## Data on formation energy, density and maximum zone-centre phonon frequency without LO shift for crystals that contain indium

Listed below are 6 crystals that contain indium with their formation energy, density and maximum zone-centre phonon frequency without LO shift, all calculated with rev-vdW-DF2 in CP2K.

```
crystal	formation energy (eV/atom)	density (g/cm³)	max. phonon at Γ, no LO shift (cm⁻¹)
LiInSeS (I2_12_12_1)	-0.9569	3.91	369.20
ScInN2 (P3m1)	-0.9000	5.12	557.30
Ga2InSb3 (Imm2)	-0.1049	5.33	201.23
GaIn3Sb4 (Amm2)	-0.0850	5.34	248.47
InSn (Cmme)	0.0231	6.77	84.50
InBSbN (P3m1)	0.1417	6.05	823.73
```

Formation energy and density tend to rise together here: where the formation energy is higher, the density is usually higher too. For InBSbN (formation energy 0.1417 eV/atom, density 6.05 g/cm³) and InSn (formation energy 0.0231 eV/atom, density 6.77 g/cm³), the tendency fails: the higher formation energy belongs to InBSbN, yet its density is lower. InSn has the highest density in the table, at 6.77 g/cm³, and LiInSeS the lowest, at 3.91 g/cm³.